### Calculated band gap and formation energy of crystals of space group Amm2

Each of the 16 crystals of space group Amm2 in the table was calculated with LAK in VASP 6.6.1, and the columns give the resulting band gap and formation energy.

| crystal | band gap (eV) | formation energy (eV/atom) |
|---|---|---|
| ZrTiSi4 | 0.00 | −0.48 |
| SrZrO3 | 4.08 | −3.62 |
| Ge5C3 | 0.00 | 0.94 |
| ScTaPb2O6 | 3.48 | −2.73 |
| KScTi2O6 | 2.84 | −3.22 |
| Mg3CdSeS3 | 2.78 | −1.44 |
| Be3CdSeS3 | 2.43 | −0.89 |
| KScHf2O6 | 4.00 | −3.48 |
| Mo2Si3Ge | 0.00 | −0.27 |
| TiNbSi4 | 0.00 | −0.38 |
| Si3Ge4Pb | 0.00 | 0.18 |
| HfTiPb2O6 | 3.22 | −2.81 |
| W2Si3Ge | 0.00 | −0.08 |
| Li8SiGeO8 | 5.38 | −2.39 |
| Ta2Si3Ge | 0.00 | −0.20 |
| AlGaIn2AsP3 | 1.40 | −0.51 |

Crystals with a higher formation energy mostly have a smaller band gap, though not without exception. Compare Li8SiGeO8 and KScTi2O6: the formation energy is −2.39 eV/atom for Li8SiGeO8 and −3.22 eV/atom for KScTi2O6, yet the band gap of Li8SiGeO8, 5.38 eV, is larger than that of KScTi2O6, 2.84 eV. For the 6 crystals that contain oxygen, the mean band gap comes to 3.83 eV. The remaining crystals average 0.66 eV.